Calculated density, mean nearest-neighbour distance and maximum zone-centre phonon frequency without LO shift of crystals of space group Cm that contain phosphorus

Using tblite at the GFN1-xTB level, we obtain the density, mean nearest-neighbour distance and maximum zone-centre phonon frequency without LO shift for 14 crystals of space group Cm that contain phosphorus. The table below summarizes them.

| crystal | density (g/cm³) | mean nearest-neighbour distance (Å) | max. phonon at Γ, no LO shift (cm⁻¹) |
|---|---|---|---|
| In4SbAs2P | 5.568 | 2.6233 | 331.0 |
| In5SbAs3P | 5.473 | 2.6292 | 327.0 |
| In7As3P4 | 5.033 | 2.5896 | 342.6 |
| In4SbP3 | 4.964 | 2.6024 | 338.6 |
| Ga4SbAs2P | 4.874 | 2.4826 | 301.5 |
| In7AsP6 | 4.710 | 2.5855 | 344.9 |
| Ga3As2P | 4.604 | 2.4626 | 312.8 |
| Al2In4SbP5 | 4.362 | 2.4769 | 376.8 |
| GaB3P2N2 | 3.718 | 1.7686 | 873.3 |
| AlGaInP3 | 3.652 | 2.4112 | 395.6 |
| Al4Ga4As3P5 | 3.599 | 2.4019 | 385.4 |
| Al4As3P | 3.504 | 2.3875 | 392.9 |
| Al5As2P3 | 2.926 | 2.3867 | 403.0 |
| Al8SbP7 | 2.642 | 2.3937 | 434.5 |

On the whole, the mean nearest-neighbour distance grows with the density, although the trend admits exceptions. Compare GaB3P2N2 with Al8SbP7. The density of GaB3P2N2 is higher (3.718 g/cm³ against 2.642 g/cm³), while its mean nearest-neighbour distance is smaller (1.7686 Å against 2.3937 Å). The density spans a range from 2.642 g/cm³ for Al8SbP7 to 5.568 g/cm³ for In4SbAs2P.